Below are 6 crystals that contain barium with their band gap and mean nearest-neighbour distance. The values were calculated with LDA, using Quantum ESPRESSO. The mean atomic mass in the table is not a calculated result. It follows from the formula.

```
crystal,band gap (eV),mean atomic mass (u),mean nearest-neighbour distance (Å)
Ba3SrO4 (Pm-3m),1.835,70,2.6886
BaYFeCuO5 (P4mm),0.000,47,2.0359
Ba2TiSnO6 (Fm-3m),3.173,54,2.1398
BaAlGe (P-6m2),0.000,79,2.8271
BaMg2Sb2 (P-3m1),0.783,86,2.9716
BaFe2S3 (Cmcm),0.000,58,2.2861
```

The mean nearest-neighbour distance ranges from 2.0359 Å for BaYFeCuO5 to 2.9716 Å for BaMg2Sb2. The mean atomic mass and the mean nearest-neighbour distance put the crystals in one and the same order.

With LDA, calculated band gaps usually come out smaller than measured ones.